## Calculated density, formation energy and density of states near the Fermi level of crystals of space group P-4m2

For 7 crystals of space group P-4m2, the density, formation energy and density of states near the Fermi level listed here come from calculations with PBE, carried out in VASP 6.6.1.

```
crystal     density (g/cm³)  formation energy (eV/atom)  DOS within 0.2 eV of the Fermi level (states/eV per atom)
Pb3C                    9.2                       0.832                                                        0.6
WSiC2                   8.2                       0.431                                                        0.7
AlPN2                   3.2                      −0.037                                                        0.2
Au2PdSn2Sb              9.9                      −0.064                                                        0.4
Mg2CuAgAs2              5.6                      −0.296                                                        0.1
Ba3Mg2Bi3               5.6                      −0.464                                                        0.4
La2GaAgSb4              7.2                      −0.661                                                        0.4
```

The density spans a range from 3.2 g/cm³ for AlPN2 up to 9.9 g/cm³ for Au2PdSn2Sb. Broadly speaking, a higher density goes hand in hand with a higher density of states near the Fermi level in this table. Au2PdSn2Sb and WSiC2 go against the tendency: Au2PdSn2Sb has the higher density of the two (9.9 g/cm³ against 8.2 g/cm³), while its density of states near the Fermi level is lower (0.4 states/eV per atom against 0.7 states/eV per atom).